Calculated values: formation energy, refractive index and birefringence of crystals that contain titanium

In the following table, 6 crystals that contain titanium are compared by their formation energy, refractive index and birefringence, as calculated with PBE in VASP 6.6.1.

| crystal | formation energy (eV/atom) | long-wavelength refractive index | birefringence, extraordinary less ordinary index |
|---|---|---|---|
| Ba2HfTiO6 (Fm-3m) | -3.2624 | 2.34 | 0.000 |
| LiLaTi2O6 (P4/mmm) | -3.0274 | 2.52 | -0.032 |
| TiGeO3 (cubic perovskite) | -2.0036 | 3.11 | 0.000 |
| Ba2HfTiO6 (P4mm) | -3.2364 | 2.27 | -0.093 |
| PbTiO3 (R3m) | -2.3201 | 2.68 | -0.208 |
| BaCaTi2O6 (P4mm) | -3.0961 | 2.34 | -0.184 |

A higher formation energy tends to go with a higher refractive index, although the relation is not strict. Compared with Ba2HfTiO6 (Fm-3m), Ba2HfTiO6 (P4mm) has a higher formation energy (-3.2364 eV/atom versus -3.2624 eV/atom) but a lower refractive index (2.27 versus 2.34), contrary to the general pattern. Among these crystals, TiGeO3 shows the highest formation energy (-2.0036 eV/atom), while Ba2HfTiO6 (Fm-3m) shows the lowest (-3.2624 eV/atom).

From calculations alone, it cannot be told whether all of these crystals can be made, and a number of them exist only on paper.